# Calculated band gaps for crystals of space group R3m that contain phosphorus

I calculated the band gaps of 10 crystals of space group R3m that contain phosphorus with PBEsol. The program used was Elk. The results are collected in the table. The crystal structures had been relaxed with PBE before these calculations. The mean atomic mass is not a calculated result. It follows directly from the chemical formula.

| crystal | band gap (eV) | mean atomic mass (u) |
|---|---|---|
| In2AsP | 0.000 | 83.88 |
| GaInP2 | 0.462 | 61.62 |
| GaInSbP | 0.000 | 84.32 |
| In2SbP | 0.000 | 95.59 |
| Al2SbP | 0.328 | 51.67 |
| Al2AsP | 1.297 | 39.96 |
| AlInP2 | 1.289 | 50.94 |
| InBSbP | 0.410 | 69.59 |
| GaAlP2 | 1.490 | 39.66 |
| AlSbP2 | 0.000 | 52.67 |

- Al2SbP and AlInP2 have nearly the same mean atomic mass, 51.67 u and 50.94 u. Their band gap, however, is clearly different: 0.328 eV against 1.289 eV.
- In most cases, a higher mean atomic mass goes with a smaller band gap.
- One exception can be seen when GaInP2 is compared with Al2SbP. GaInP2 has the higher mean atomic mass, 61.62 u against 51.67 u. But its band gap is larger, 0.462 eV against 0.328 eV.
- I split the table into two groups. The 5 crystals that contain antimony have a mean band gap of 0.148 eV. For the rest, the mean is 0.908 eV.